This table holds surface energy and mean nearest-neighbour distance for 7 films that contain indium. The calculations used SevenNet-l3i5 as implemented in SevenNet.

```
crystal,crystal structure,film,surface energy (J/m²),mean nearest-neighbour distance (Å)
MgGaIn2(110),I-4m2,4.4 Å,0.39,3.0837
InSb(11-20),wurtzite,7.0 Å,0.28,2.8445
In2Pt(111),antifluorite,14.9 Å,0.58,2.7854
AlIn2As3(11-20),P3m1,8.5 Å,0.46,2.5687
Zr2InC(10-10),P6_3/mmc,14.4 Å,1.47,2.4922
Ga4InAs5(100),Imm2,6.2 Å,0.54,2.4819
Sc2Al2InN5(100),C2/m,4.4 Å,2.33,1.9549
```

In surface energy, InSb(11-20) sits at the bottom with 0.28 J/m². Sc2Al2InN5(100) sits at the top with 2.33 J/m². In most cases, the crystal with the higher surface energy has the smaller mean nearest-neighbour distance. Compare MgGaIn2(110) and InSb(11-20). MgGaIn2(110) has a higher surface energy (0.39 J/m², against 0.28 J/m² for InSb(11-20)), but a larger mean nearest-neighbour distance (3.0837 Å, against 2.8445 Å).